7 crystals of three elements listed. Their net spin moment per atom, degree of spin polarisation near the Fermi level and volume per atom were calculated with PBEsol, run in VASP 6.6.1.

```
crystal	net moment per atom (μB)	degree of spin polarisation (%)	volume per atom (Å³)
CeCuSb2 (P4/nmm)	0.1	64.13	22.553
CoNi3B2 (Fmm2)	0.1	14.90	8.443
LaFeO3 (Imma)	0.6	64.42	11.174
GaFe3P (Pm-3m)	1.1	25.75	13.789
Co5CuPt2 (P3m1)	1.1	61.08	11.994
FeCo2Pt (P4/mmm)	1.6	45.37	11.918
GdPtSn2 (P4/mmm)	1.7	17.68	21.462
```

Largest value of volume per atom is for CeCuSb2 (22.553 Å³). Smallest is for CoNi3B2 (8.443 Å³). Sorting by net spin moment per atom says little about volume per atom here.